### Calculated isotopically pure lattice thermal conductivity at 300 K and volume per atom for crystals that contain arsenic

Using the unnamed code with r2SCAN, we obtained the isotopically pure lattice thermal conductivity at 300 K and volume per atom of 14 crystals that contain arsenic, listed in the table below.

```
crystal      structure  lattice thermal conductivity at 300 K, single isotopes (W/(m K))  volume per atom (Å³)
AlIn5As2P4        P3m1                                                             13.95                 26.05
Ga4SbAsP2        I-42m                                                             29.93                 22.83
Ga3In2As5        I-4m2                                                             18.09                 24.96
Ga5Sb4As           R3m                                                             21.40                 27.63
Ga4Sb3As          P3m1                                                             20.43                 27.31
GaAlAs2         Pmn2_1                                                             37.98                 22.82
In5Sb4As           R3m                                                             11.34                 33.86
In6SbAs3P2        P3m1                                                             13.30                 28.64
Al5Sb4As           R3m                                                             38.81                 28.11
B5SbAs3P           R3m                                                            256.79                 14.15
AlIn3As2P2         R3m                                                             22.65                 25.66
Al6Sb2AsP3        P3m1                                                             31.13                 23.70
GaAl3As4         P-43m                                                             47.81                 22.86
AlGa3Bi2As2       Cmm2                                                             14.11                 27.16
```

The table shows a tendency for the volume per atom to drop as the isotopically pure lattice thermal conductivity at 300 K rises. Al5Sb4As and Ga3In2As5 go against this tendency. Al5Sb4As has the higher isotopically pure lattice thermal conductivity at 300 K (38.81 W/(m K) against 18.09 W/(m K)), yet its volume per atom, 28.11 Å³, is larger than that of Ga3In2As5, 24.96 Å³. Another exception appears for Ga5Sb4As and AlIn5As2P4. The isotopically pure lattice thermal conductivity at 300 K of Ga5Sb4As is higher (21.40 W/(m K) against 13.95 W/(m K)), while its volume per atom of 27.63 Å³ is larger than the 26.05 Å³ of AlIn5As2P4. At the top of the isotopically pure lattice thermal conductivity at 300 K range stands B5SbAs3P with 256.79 W/(m K). At the bottom stands In5Sb4As with 11.34 W/(m K). Along Al5Sb4As 38.81 W/(m K), Ga5Sb4As 21.40 W/(m K), In5Sb4As 11.34 W/(m K), where a single element moves down its group, the isotopically pure lattice thermal conductivity at 300 K falls steadily.